Change in volume per atom, substitution energy and distance to the site's neighbours for a set of indium-doped crystals that contain silicon

Calculations with PBE in the unnamed code gave the change in volume per atom, substitution energy and distance to the site's neighbours of 12 indium-doped crystals that contain silicon, which are collected in this table.

| crystal | crystal structure | defect | change in volume (%) | substitution energy (eV) | mean distance to neighbours (Å) |
|---|---|---|---|---|---|
| LiRh2Si2 | P4/mbm | In-doped, cell of 30 atoms | 2.6 | 1.11 | 2.732 |
| WSi2 | P6_222 | In-doped, cell of 27 atoms | 2.6 | 2.04 | 2.730 |
| SiGe4Sn3 | Cm | In-doped, cell of 32 atoms | −0.3 | 0.31 | 2.671 |
| Si5Sn3 | R3m | In-doped, cell of 32 atoms | −0.1 | 0.48 | 2.634 |
| Zn2SiGeAs4 | I-4 | In-doped, cell of 32 atoms | 2.0 | 0.49 | 2.620 |
| SiGe3 | P2/m | In-doped, cell of 32 atoms | 1.3 | 0.80 | 2.593 |
| BaSrSi4 | P-3m1 | In-doped, cell of 24 atoms | 2.6 | 0.39 | 2.587 |
| Co2Ni2Si7Ge | Fmm2 | In-doped, cell of 24 atoms | 3.3 | 1.57 | 2.509 |
| Si4GeSnC4 | Cm | In-doped, cell of 30 atoms | 3.2 | 1.36 | 2.205 |
| VSiC2 | P3m1 | In-doped, cell of 32 atoms | 3.0 | 3.07 | 2.162 |
| SiGe3O8 | P2/m | In-doped, cell of 48 atoms | 3.7 | 5.15 | 2.104 |
| HfSiN2O | P2_1 | In-doped, cell of 30 atoms | 4.6 | 5.45 | 2.095 |

Where the change in volume per atom was larger, the distance to the site's neighbours was usually smaller. The tendency did not hold for In-doped LiRh2Si2 and In-doped Si5Sn3. In-doped LiRh2Si2 had a change in volume per atom of 2.6 % and a distance to the site's neighbours of 2.732 Å, while In-doped Si5Sn3 had −0.1 % and 2.634 Å, so the larger change in volume per atom came with the larger distance to the site's neighbours. The calculated distance to the site's neighbours was largest for In-doped LiRh2Si2 (2.732 Å) and smallest for In-doped HfSiN2O (2.095 Å).